The table lists the Fermi velocity, density of states near the Fermi level and net spin moment per atom of 9 crystals that contain rhodium, calculated with PBE in SIESTA. The geometries used here were relaxed with PBEsol in an earlier step.

| crystal | structure | mean Fermi velocity (×10⁵ m/s) | DOS within 0.2 eV of the Fermi level (states/eV per atom) | net moment per atom (μB) |
|---|---|---|---|---|
| Fe3Rh | Fm-3m | 3.37 | 0.527 | 2.3 |
| Fe2CoRh | Heusler | 3.03 | 0.846 | 2.2 |
| Mn2CoRh | Heusler | 3.37 | 0.700 | 2.0 |
| Mn2GaRh | P4/mmm | 3.49 | 0.602 | 1.9 |
| AlFe2Rh | P4/mmm | 2.96 | 0.714 | 1.1 |
| CoNi2Rh | Heusler | 1.79 | 1.673 | 1.0 |
| CoPt2Rh | C2/m | 3.05 | 1.358 | 0.8 |
| AlCoNiRh | I-4m2 | 2.60 | 0.996 | 0.5 |
| AlCoRh | P3m1 | 2.94 | 0.899 | 0.4 |

At 2.3 μB, the net spin moment per atom of Fe3Rh is the largest in the set, and at 0.4 μB, that of AlCoRh is the smallest. In most pairs, the crystal with the higher density of states near the Fermi level has the smaller net spin moment per atom. CoNi2Rh and AlCoRh run against this tendency: CoNi2Rh has the higher density of states near the Fermi level (1.673 states/eV per atom against 0.899 states/eV per atom), yet its net spin moment per atom is larger, 1.0 μB against 0.4 μB. A mean net spin moment per atom of 0.7 μB holds for the 3 crystals that contain aluminium. The remaining ones average 1.7 μB.